This brief covers 14 point defects in crystals that contain zirconium. The maximum gap near the Fermi level and change in volume per atom in the table come from my r2SCAN+D3(BJ) calculations in VASP 6.6.1.

| crystal | crystal structure | defect | max. gap near the Fermi level (eV) | change in volume (%) |
|---|---|---|---|---|
| ZrHfSn2Se4S4 | C2/m | 25% N | 0.5 | −5.15 |
| Zr2Sn2SeS7 | P3m1 | Al-doped, cell of 36 atoms | 0.8 | −2.92 |
| ZrSnSe2S2 | P3m1 | As-doped, cell of 24 atoms | 0.3 | −1.41 |
| ZrHf3Se8 | P2/m | As-doped, cell of 24 atoms | 0.4 | −1.33 |
| ZrS2 | CdI2 type | As-doped, cell of 27 atoms | 0.6 | −1.03 |
| ZrHf2Se4S2 | Cm | Cl-doped, cell of 27 atoms | 1.0 | −0.74 |
| Zr3Se4S2 | P-3m1 | As-doped, cell of 36 atoms | 0.3 | −0.50 |
| ZrSnSeS3 | P3m1 | Br-doped, cell of 24 atoms | 0.9 | −0.43 |
| ZrSe2 | CdI2 type | Lu-doped, cell of 27 atoms | 0.6 | −0.24 |
| ZrHf2S6 | P-3m1 | Cl-doped, cell of 36 atoms | 1.1 | −0.18 |
| ZrO2 | CdI2 type | 8.33% N | 2.2 | 0.33 |
| ZrHfS4 | C2/m | 16.7% Bi | 1.3 | 0.52 |
| ZrHf2SeS5 | P3m1 | I-doped, cell of 36 atoms | 1.0 | 0.89 |
| Zr2HfS6 | P-3m1 | Bi-doped, cell of 36 atoms | 1.0 | 1.62 |

The maximum gap near the Fermi level and the change in volume per atom tend to rise together in this table. Al-doped Zr2Sn2SeS7 and As-doped Zr3Se4S2 do not fit the tendency. With 0.8 eV against 0.3 eV, Al-doped Zr2Sn2SeS7 has the larger maximum gap near the Fermi level, while its change in volume per atom of −2.92 % is smaller than the −0.50 % of As-doped Zr3Se4S2.